**Table of bulk modulus, Debye temperature and elastic constant C13 for crystals of space group P-6m2 that contain antimony**

Below are the bulk modulus, Debye temperature and elastic constant C13 of 6 crystals of space group P-6m2 that contain antimony. All values come from r2SCAN calculations run in the unnamed code.

```
crystal    bulk modulus (GPa)  elastic Debye temperature (K)  C13 (GPa)
Mo2SbP                  185.3                            454     148.23
Mo2SbAs                 171.6                            416     139.09
LaPtSb                   95.7                            201      48.42
InCu2Sb                  88.0                            268      50.41
K2ZnCdSb2                25.9                            212       7.74
Na6BiSb                  20.0                            214       3.99
```

The bulk modulus is highest for Mo2SbP (185.3 GPa) and lowest for Na6BiSb (20.0 GPa). Crystals with a higher bulk modulus mostly have a higher elastic constant C13 as well. LaPtSb departs from this pattern relative to InCu2Sb. Its bulk modulus is higher, 95.7 GPa against 88.0 GPa, while its elastic constant C13 is lower, 48.42 GPa against 50.41 GPa.